Crystals of space group R32, with computed volume per atom, formation energy and density

For 15 crystals of space group R32, the volume per atom, formation energy and density were calculated with MACE-MPA-0, using MACE, and the results are collected in the following table. The mean atomic mass is not a result of the calculations but follows directly from the chemical formula. The calculations do not decide whether all the crystals can be made, and some of them have not been made at all.

```json
[
  {"crystal": "MgAl2SnO6", "volume per atom (Å³)": 9.88, "mean atomic mass (u)": 29, "formation energy (eV/atom)": -2.52, "density (g/cm³)": 4.9},
  {"crystal": "LaTiAl2O6", "volume per atom (Å³)": 10.42, "mean atomic mass (u)": 34, "formation energy (eV/atom)": -3.10, "density (g/cm³)": 5.4},
  {"crystal": "PtRh2", "volume per atom (Å³)": 14.64, "mean atomic mass (u)": 134, "formation energy (eV/atom)": 0.05, "density (g/cm³)": 15.2},
  {"crystal": "Mg5Au", "volume per atom (Å³)": 20.40, "mean atomic mass (u)": 53, "formation energy (eV/atom)": -0.19, "density (g/cm³)": 4.3},
  {"crystal": "Cr3Mo3Si2", "volume per atom (Å³)": 13.23, "mean atomic mass (u)": 63, "formation energy (eV/atom)": -0.27, "density (g/cm³)": 7.8},
  {"crystal": "LaY3B4O12", "volume per atom (Å³)": 12.98, "mean atomic mass (u)": 32, "formation energy (eV/atom)": -3.25, "density (g/cm³)": 4.1},
  {"crystal": "LuAlO3", "volume per atom (Å³)": 11.12, "mean atomic mass (u)": 50, "formation energy (eV/atom)": -3.37, "density (g/cm³)": 7.5},
  {"crystal": "GaInTe3", "volume per atom (Å³)": 30.63, "mean atomic mass (u)": 113, "formation energy (eV/atom)": -0.18, "density (g/cm³)": 6.2},
  {"crystal": "ScIn3O6", "volume per atom (Å³)": 12.94, "mean atomic mass (u)": 49, "formation energy (eV/atom)": -2.20, "density (g/cm³)": 6.2},
  {"crystal": "Sc2NbPbO6", "volume per atom (Å³)": 13.35, "mean atomic mass (u)": 49, "formation energy (eV/atom)": -2.64, "density (g/cm³)": 6.0},
  {"crystal": "KLiTa2O6", "volume per atom (Å³)": 12.40, "mean atomic mass (u)": 50, "formation energy (eV/atom)": -2.78, "density (g/cm³)": 6.7},
  {"crystal": "LaSc2AlO6", "volume per atom (Å³)": 12.72, "mean atomic mass (u)": 35, "formation energy (eV/atom)": -3.33, "density (g/cm³)": 4.6},
  {"crystal": "Zr3CN", "volume per atom (Å³)": 15.06, "mean atomic mass (u)": 60, "formation energy (eV/atom)": -1.11, "density (g/cm³)": 6.6},
  {"crystal": "ZrIn2PbO6", "volume per atom (Å³)": 13.96, "mean atomic mass (u)": 62, "formation energy (eV/atom)": -1.89, "density (g/cm³)": 7.4},
  {"crystal": "SnO2", "volume per atom (Å³)": 26.77, "mean atomic mass (u)": 50, "formation energy (eV/atom)": -1.45, "density (g/cm³)": 3.1}
]
```

The volume per atom ranges from 9.88 Å³ for MgAl2SnO6 to 30.63 Å³ for GaInTe3. As a rule, though not without exceptions, the formation energy is higher for those crystals whose volume per atom is larger. Exceptions do occur. For LaY3B4O12, a volume per atom of 12.98 Å³ is found together with a formation energy of −3.25 eV/atom, and for MgAl2SnO6, a volume per atom of 9.88 Å³ together with a formation energy of −2.52 eV/atom. Thus LaY3B4O12 has the larger volume per atom, but its formation energy is lower. Another case of this kind is found when SnO2 is compared with PtRh2. The larger volume per atom belongs to SnO2 (26.77 Å³ versus 14.64 Å³), but a formation energy of −1.45 eV/atom is obtained for it, which is lower than the 0.05 eV/atom of PtRh2. The table may be divided into the 4 crystals that contain aluminium and the others. The mean volume per atom is 11.04 Å³ in the first group and 16.94 Å³ in the second. Although the volume per atom is almost equal for Cr3Mo3Si2 (13.23 Å³) and LaY3B4O12 (12.98 Å³), a clear difference in formation energy is found, −0.27 eV/atom compared with −3.25 eV/atom.